**Lattice parameter c and band gap of crystals of space group I-4**

Here you find 8 crystals of space group I-4, each with its lattice parameter c and band gap. These numbers come from PBEsol+D3(BJ) calculations run in SIESTA 5.4.2.

```
crystal     c (Å)  band gap (eV)
Cu2HgSnSe4  11.68            0.0
CdCu2SnSe4  11.63            0.0
Cu2ZnSnSe4  11.34            0.0
MgZnGe2As4  11.18            0.4
Mg2SiPbP4   11.00            0.8
HgAl2Se4    10.75            1.7
Al2HgS4     10.12            2.5
BaSrAgSbO6   9.01            0.7
```

The 3 crystals that contain copper have a mean band gap of 0.0 eV, while the others average 1.2 eV. On the whole, a larger lattice parameter c tends to come with a smaller band gap. HgAl2Se4 and BaSrAgSbO6 go against this tendency. With a lattice parameter c of 10.75 Å, HgAl2Se4 is above BaSrAgSbO6 (9.01 Å), while the band gap of HgAl2Se4, 1.7 eV, is larger than that of BaSrAgSbO6, 0.7 eV.